Computed maximum atomic spin moment and gap between filled and empty levels for a set of point defects in crystals that contain oxygen

The following table contains calculated maximum atomic spin moment and gap between filled and empty levels for 11 point defects in crystals that contain oxygen. All calculations used HISS and were run in the unnamed plane-wave code.

```
crystal,crystal structure,defect,max. spin moment of an atom (μB),gap between filled and empty levels (eV)
MgWO4,P2/c,25% Cu,0.84,4.253
CaTiGeO5,C2/c,"Cl-doped, cell of 32 atoms",0.76,2.947
Y2Si2O7,P2_1/m,"Sb-doped, cell of 44 atoms",0.17,2.646
Si2N2O,Cmc2_1,"Co-doped, cell of 40 atoms",3.01,2.355
Li2O,Pnma,6.25% P,0.43,2.333
BaTiO3,Amm2,25% Cd,0.82,2.264
Ta2VO6,P4_2/mnm,"S-doped, cell of 36 atoms",2.45,2.185
SrTiO3,I4/mcm,"Ir-doped, cell of 40 atoms",0.59,2.072
Ba2LaRuO6,P-1,"F-doped, cell of 40 atoms",1.97,2.045
GeO2,Pbcn,"Cu-doped, cell of 24 atoms",0.56,1.425
YTaO4,P2/c,"Sr-doped, cell of 24 atoms",0.25,0.000
```

Within this set, the gap between filled and empty levels shows no systematic dependence on the maximum atomic spin moment. Co-doped Si2N2O shows the largest maximum atomic spin moment of all entries, 3.01 μB. At the other end of the range lies Sb-doped Y2Si2O7, with 0.17 μB.